In this example, VASP and PBEsol were used to calculate the maximum gap near the Fermi level, distance to the site's neighbours and substitution energy for 9 point defects in crystals that contain phosphorus, and the results are collected in the table below.

```
crystal    crystal structure                                                               defect  max. gap near the Fermi level (eV)  mean distance to neighbours (Å)  substitution energy (eV)
GaAlP2                  P3m1                                           Hg-doped, cell of 36 atoms                                 1.3                           2.4923                      2.30
Al2AsP                   R3m  S-doped, +1.5% biaxial strain in the (0001) plane, cell of 28 atoms                                 1.3                           2.4472                     -0.05
Al4AsP3                  R3m                                           Ge-doped, cell of 32 atoms                                 0.6                           2.4446                      1.72
AlGa3P4                P-4m2                                           As-doped, cell of 32 atoms                                 1.4                           2.4224                      0.23
Al2InAsP2               Imm2                                           Sn-doped, cell of 30 atoms                                 1.0                           2.6088                      1.05
CaCd2P2                P-3m1                                           Sn-doped, cell of 30 atoms                                 0.5                           2.9038                      1.62
TaPO5                   C2/c                                           Sn-doped, cell of 28 atoms                                 3.5                           1.9297                      6.02
LiZnPS4                  I-4                                           Sn-doped, cell of 35 atoms                                 2.6                           2.3884                      1.43
Al5As4P                  R3m                                           In-doped, cell of 30 atoms                                 1.2                           2.5957                      0.59
```

One trend stands out: when the distance to the site's neighbours is larger, the maximum gap near the Fermi level is in most cases smaller. Exceptions do occur, such as Hg-doped GaAlP2 compared with Ge-doped Al4AsP3. With 2.4923 Å against 2.4446 Å, Hg-doped GaAlP2 has the larger distance to the site's neighbours, but its maximum gap near the Fermi level (1.3 eV) is larger than that of Ge-doped Al4AsP3 (0.6 eV). Looking down the column, Sn-doped CaCd2P2 has the largest distance to the site's neighbours in the table (2.9038 Å), while Sn-doped TaPO5 has the smallest (1.9297 Å). Keep in mind that the defects are neutral and that their energies are given for exchange of atoms with the pure elements.